# Calculated volume per atom and bulk modulus of crystals that contain yttrium

We start with a table of 6 crystals that contain yttrium. Its columns show the volume per atom and bulk modulus, each calculated with VASP 6.6.1 at the AM05 level.

| crystal | structure | volume per atom (Å³) | bulk modulus (GPa) |
|---|---|---|---|
| YB6 | Pm-3m | 9.7 | 177 |
| YNi3 | Cu3Au type | 13.6 | 133 |
| YAs | rock salt | 23.8 | 81 |
| Y2Se3 | P-3m1 | 26.0 | 58 |
| Cs2YAgCl6 | Fm-3m | 30.6 | 25 |
| Cs2YAgI6 | Fm-3m | 43.3 | 18 |

In this table, the crystal that comes first by bulk modulus comes last by volume per atom, and so on all the way through. The volume per atom ranges from 9.7 Å³ for YB6 up to 43.3 Å³ for Cs2YAgI6.